# Table of defect formation energy, maximum shift of a host atom and outward shift of the neighbours for point defects in crystals that contain oxygen

The values in the following table are defect formation energy, maximum shift of a host atom and outward shift of the neighbours for 13 point defects in crystals that contain oxygen, all computed with MACE-MPA-0 in MACE.

\begin{tabular}{lrrrrr}
\hline
crystal & crystal structure & defect & defect formation energy (eV) & max. shift of a host atom (Å) & mean outward shift of neighbours (Å) \\
\hline
AlGaCu2O4 & P-3m1 & Ga-on-Cu antisite, cell of 32 atoms & 0.0 & 0.08 & 0.007 \\
KTaO3 & cubic perovskite & K vacancy, cell of 39 atoms & 3.3 & 0.03 & 0.027 \\
MgGa2O4 & spinel & Mg-on-Ga antisite, cell of 28 atoms & -0.4 & 0.09 & 0.066 \\
Si2GeSnO8 & Cmm2 & Ge-on-Si antisite (site 1 of 2), cell of 24 atoms & 2.8 & 0.10 & 0.077 \\
Mg2ZnO3 & P-3m1 & Zn vacancy, cell of 23 atoms & 4.0 & 0.09 & 0.086 \\
Al3GaO6 & R-3 & Al vacancy (site 1 of 2), cell of 39 atoms & 11.9 & 0.42 & 0.099 \\
La2O3 & C2/m & O vacancy (4-fold site), −2.4\% biaxial strain in the (10-10) plane, cell of 29 atoms & 6.0 & 0.31 & 0.112 \\
AlBiO3 & R3c & Bi vacancy, cell of 39 atoms & 4.5 & 0.23 & 0.117 \\
AlInCu2O4 & R-3m & Cu-on-Al antisite, cell of 32 atoms & 5.7 & 0.14 & 0.126 \\
AlInO3 & C2/m & O vacancy (site 1 of 3), cell of 29 atoms & 5.3 & 0.63 & 0.157 \\
Zn3In2O6 & R3m & O vacancy (site 6 of 6), cell of 32 atoms & 4.2 & 0.36 & 0.165 \\
YTaO4 & P2/c & Ta vacancy, cell of 23 atoms & 17.2 & 0.48 & 0.253 \\
Zr3HfO8 & I-42m & Zr vacancy (site 1 of 2), cell of 23 atoms & 15.2 & 0.32 & 0.297 \\
\hline
\end{tabular}

The largest maximum shift of a host atom in the table belongs to the O vacancy in AlInO3 (0.63 Å), the smallest to the K vacancy in KTaO3 (0.03 Å). In most pairs of crystals, the one with the larger outward shift of the neighbours also has the larger maximum shift of a host atom.

Compare the Cu-on-Al antisite in AlInCu2O4 and the Al vacancy in Al3GaO6: outward shift of the neighbours 0.126 Å and 0.099 Å, maximum shift of a host atom 0.14 Å and 0.42 Å. Here the crystal with the larger outward shift of the neighbours has the smaller maximum shift of a host atom, against the trend. A further exception is the Zr vacancy in Zr3HfO8 compared with the O vacancy in AlInO3. Although the Zr vacancy in Zr3HfO8 has a larger outward shift of the neighbours (0.297 Å versus 0.157 Å), its maximum shift of a host atom of 0.32 Å is smaller than the 0.63 Å found for the O vacancy in AlInO3. For the 3 entries that contain indium, the mean maximum shift of a host atom is 0.38 Å. The remaining entries give 0.21 Å.